In the table below are the minimum direct gaps of 10 crystals of space group Cm. These values were not taken from elsewhere but calculated by us with r2SCAN in VASP. We took the crystal structures as relaxed earlier with PBEsol. The mean atomic mass depends only on the formula, so it is not an outcome of the calculations.

\begin{tabular}{lrr}
\hline
crystal & minimum direct gap (eV) & mean atomic mass (u) \\
\hline
ScAl7N8 & 4.644 & 22 \\
Y3ScSi6N8O6 & 3.374 & 29 \\
YSc5GaN7 & 1.392 & 34 \\
AlGa2N3 & 3.054 & 35 \\
Mg3HgO4 & 0.976 & 42 \\
Ba2SrTi3O9 & 2.782 & 43 \\
Al2GaBAs4 & 0.495 & 54 \\
In4N3Cl3 & 0.610 & 61 \\
ZrSnPb2O6 & 3.031 & 72 \\
Sn3TeSe4S & 0.955 & 92 \\
\hline
\end{tabular}

In most cases, the crystals whose mean atomic mass is higher are those whose minimum direct gap is smaller. Against this trend, ZrSnPb2O6 combines a higher mean atomic mass than Mg3HgO4 (72 u versus 42 u) with a minimum direct gap that is larger (3.031 eV versus 0.976 eV).

The largest minimum direct gap in the table belongs to ScAl7N8 (4.644 eV), and the smallest to Al2GaBAs4 (0.495 eV). If we group together the 3 crystals that contain scandium, their mean minimum direct gap comes to 3.137 eV, while the other crystals average 1.700 eV.